Calculated values of electron affinity, band gap and ionisation energy are given below for 14 films with (010) faces. All calculations used r2SCAN and were run in GPAW 26.7.0. All structures were first relaxed at the PBEsol level.

| crystal | crystal structure | film | electron affinity (eV) | band gap (eV) | ionisation energy (eV) |
|---|---|---|---|---|---|
| GeSnO4(010) | Cmmm | 16.4 Å | 6.312 | 1.313 | 7.625 |
| AlGa2As3(010) | Imm2 | 6.0 Å | 4.980 | 0.506 | 5.486 |
| Si3GeBr(010) | – | 13 Å, H-capped, Br at the surface | 4.819 | 0.682 | 5.501 |
| Cu2GeS3(010) | Cc | 11.1 Å | 4.559 | 0.639 | 5.199 |
| Cd5HgTe3Se3(010) | Cm | 13.4 Å | 4.330 | 1.237 | 5.567 |
| Al5InAs6(010) | Cm | 12.2 Å | 4.265 | 1.292 | 5.557 |
| AlGa2As2P(010) | Imm2 | 17.8 Å | 4.259 | 1.189 | 5.448 |
| Ga5SbAs4(010) | Imm2 | 10.2 Å | 4.216 | 0.615 | 4.831 |
| Al2Ga3AsP4(010) | Cm | 7.8 Å | 4.199 | 1.520 | 5.718 |
| RbInBr4(010) | P2_1/c | 3.6 Å | 3.753 | 2.852 | 6.605 |
| YNbO4(010) | P2/c | 10.8 Å | 3.745 | 3.601 | 7.346 |
| Al2GaInP4(010) | Cm | 3.9 Å | 3.675 | 2.344 | 6.019 |
| Si3Ge(010) | Pmn2_1 | 7.8 Å, H-capped | 3.484 | 1.413 | 4.897 |
| LiC(010) | Immm | 21.7 Å | 3.434 | 3.048 | 6.482 |

For ionisation energy, the extremes are GeSnO4(010) at 7.625 eV and Ga5SbAs4(010) at 4.831 eV, the former being the highest and the latter the lowest in the table. The data suggest that the ionisation energy is generally higher for crystals with a larger band gap. Si3Ge(010) and Si3GeBr(010) are an exception: the band gap of Si3Ge(010) is larger (1.413 eV against 0.682 eV), but its ionisation energy of 4.897 eV is lower than that of Si3GeBr(010) (5.501 eV). The band gap hardly differs between GeSnO4(010) and Al5InAs6(010) (1.313 eV, 1.292 eV), whereas the ionisation energy does (7.625 eV, 5.557 eV).